**Calculated volume per atom and density for crystals of space group Immm**

For this part of the report we calculated the volume per atom and density of 11 crystals of space group Immm using PBE in VASP, and the results are collected in the table. We did not need any calculation for the mean atomic mass, because it comes straight from the formula.

```json
[
  {"crystal": "CdC2", "volume per atom (Å³)": 13.85, "mean atomic mass (u)": 45.5, "density (g/cm³)": 5.5},
  {"crystal": "CaGeF4", "volume per atom (Å³)": 22.85, "mean atomic mass (u)": 31.4, "density (g/cm³)": 2.3},
  {"crystal": "Li", "volume per atom (Å³)": 20.09, "mean atomic mass (u)": 6.9, "density (g/cm³)": 0.6},
  {"crystal": "K", "volume per atom (Å³)": 73.72, "mean atomic mass (u)": 39.1, "density (g/cm³)": 0.9},
  {"crystal": "SnTe3", "volume per atom (Å³)": 36.95, "mean atomic mass (u)": 125.4, "density (g/cm³)": 5.6},
  {"crystal": "La2FeCo2C", "volume per atom (Å³)": 18.03, "mean atomic mass (u)": 77.3, "density (g/cm³)": 7.1},
  {"crystal": "Rh", "volume per atom (Å³)": 14.05, "mean atomic mass (u)": 102.9, "density (g/cm³)": 12.2},
  {"crystal": "Li3BH6", "volume per atom (Å³)": 8.19, "mean atomic mass (u)": 3.8, "density (g/cm³)": 0.8},
  {"crystal": "Na2Y", "volume per atom (Å³)": 35.17, "mean atomic mass (u)": 45.0, "density (g/cm³)": 2.1},
  {"crystal": "Ca", "volume per atom (Å³)": 42.35, "mean atomic mass (u)": 40.1, "density (g/cm³)": 1.6},
  {"crystal": "Mg2Be", "volume per atom (Å³)": 18.60, "mean atomic mass (u)": 19.2, "density (g/cm³)": 1.7}
]
```

For these crystals, the volume per atom does not follow the density in any obvious way. Density follows directly from two numbers: the mean atomic mass in u and the volume per atom in Å³. Their ratio times 1.6605 is the density in g/cm³.